The table below lists the distance to the site's neighbours, density of states near the Fermi level and substitution energy of 12 point defects in crystals that contain niobium. All values were calculated with PBE+D3(BJ) in the unnamed code.

| crystal | crystal structure | defect | mean distance to neighbours (Å) | DOS within 0.4 eV of the Fermi level (states/eV per atom) | substitution energy (eV) |
|---|---|---|---|---|---|
| NbWTe2Se2 | P3m1 | Ta-doped, cell of 24 atoms | 2.673 | 0.45 | 0.219 |
| NbW3Te8 | Pm | In-doped, cell of 48 atoms | 2.963 | 0.37 | 2.777 |
| NbWO4 | P-6m2 | Al-doped, cell of 24 atoms | 1.965 | 0.17 | 0.833 |
| NbMoS4 | P-6m2 | Sb-doped, +3% biaxial strain in the (0001) plane, cell of 24 atoms | 2.611 | 0.24 | 4.226 |
| Nb2WMoS8 | Pmm2 | Se-doped, cell of 24 atoms | 2.561 | 0.44 | 0.513 |
| HfNbS4 | P-3m1 | Ta-doped, cell of 24 atoms | 2.483 | 0.34 | -0.095 |
| NbSbS4 | P-6m2 | I-doped, cell of 24 atoms | 3.213 | 0.56 | -0.586 |
| TaNbW2S8 | Cm | Sc-doped, cell of 24 atoms | 2.517 | 0.45 | -0.564 |
| NbW2MoS8 | Pmm2 | Br-doped, cell of 48 atoms | 2.584 | 0.19 | 0.710 |
| NbWSeS3 | P3m1 | V-doped, cell of 24 atoms | 2.436 | 0.34 | 0.380 |
| NbVW2S8 | Pmm2 | Cl-doped, cell of 24 atoms | 2.471 | 0.38 | 0.817 |
| NbSnTe4 | P2/m | Pt-doped, cell of 24 atoms | 2.716 | 0.47 | -0.094 |

The density of states near the Fermi level runs from 0.17 states/eV per atom for Al-doped NbWO4 up to 0.56 states/eV per atom for I-doped NbSbS4. As a general tendency, the density of states near the Fermi level is lower where the substitution energy is higher. Se-doped Nb2WMoS8 and Ta-doped HfNbS4 go against this. With 0.513 eV, Se-doped Nb2WMoS8 has the higher substitution energy (for Ta-doped HfNbS4 it is -0.095 eV), but the density of states near the Fermi level of Se-doped Nb2WMoS8, 0.44 states/eV per atom, is higher than that of Ta-doped HfNbS4, 0.34 states/eV per atom. Likewise, In-doped NbW3Te8 has a higher substitution energy than Br-doped NbW2MoS8 (2.777 eV and 0.710 eV), and still its density of states near the Fermi level (0.37 states/eV per atom) is higher than that of Br-doped NbW2MoS8 (0.19 states/eV per atom).

The defect energies are for neutral defects, with atoms exchanged with the pure elements.